### Calculated density, minimum direct gap and mean nearest-neighbour distance for crystals that contain selenium

For 10 crystals that contain selenium, the density, minimum direct gap and mean nearest-neighbour distance were calculated with WC using SIESTA 5.4.2, and the table gives the results. The mean atomic mass comes from the chemical formula, not from the calculations.

```json
[
  {"crystal": "YTlSe2 (R-3m)", "mean atomic mass (u)": 113, "density (g/cm³)": 6.644, "minimum direct gap (eV)": 1.9, "mean nearest-neighbour distance (Å)": 2.963},
  {"crystal": "PbSe (rock salt)", "mean atomic mass (u)": 143, "density (g/cm³)": 8.184, "minimum direct gap (eV)": 0.3, "mean nearest-neighbour distance (Å)": 3.073},
  {"crystal": "NaNbSe2 (P6_3/mmc)", "mean atomic mass (u)": 68, "density (g/cm³)": 5.578, "minimum direct gap (eV)": 1.2, "mean nearest-neighbour distance (Å)": 2.705},
  {"crystal": "MgZnTeSe (Pmm2)", "mean atomic mass (u)": 74, "density (g/cm³)": 4.376, "minimum direct gap (eV)": 1.3, "mean nearest-neighbour distance (Å)": 2.576},
  {"crystal": "SrSe2 (I4/mcm)", "mean atomic mass (u)": 82, "density (g/cm³)": 5.018, "minimum direct gap (eV)": 1.4, "mean nearest-neighbour distance (Å)": 2.708},
  {"crystal": "Zn3CdSe4 (Cm)", "mean atomic mass (u)": 78, "density (g/cm³)": 5.336, "minimum direct gap (eV)": 1.1, "mean nearest-neighbour distance (Å)": 2.484},
  {"crystal": "Pb8TeSeS6 (R-3m)", "mean atomic mass (u)": 129, "density (g/cm³)": 7.792, "minimum direct gap (eV)": 0.4, "mean nearest-neighbour distance (Å)": 2.995},
  {"crystal": "K2Se (antifluorite)", "mean atomic mass (u)": 52, "density (g/cm³)": 2.397, "minimum direct gap (eV)": 2.5, "mean nearest-neighbour distance (Å)": 3.282},
  {"crystal": "ZrHfSe4 (P-4m2)", "mean atomic mass (u)": 98, "density (g/cm³)": 6.919, "minimum direct gap (eV)": 0.3, "mean nearest-neighbour distance (Å)": 2.666},
  {"crystal": "MgZn2Se3 (Imm2)", "mean atomic mass (u)": 65, "density (g/cm³)": 4.470, "minimum direct gap (eV)": 1.7, "mean nearest-neighbour distance (Å)": 2.484}
]
```

Crystals with a higher density mostly have a smaller minimum direct gap. Compare YTlSe2 with MgZnTeSe: the density is 6.644 g/cm³ against 4.376 g/cm³, while the minimum direct gap is 1.9 eV against 1.3 eV, so YTlSe2 has the larger minimum direct gap despite the higher density.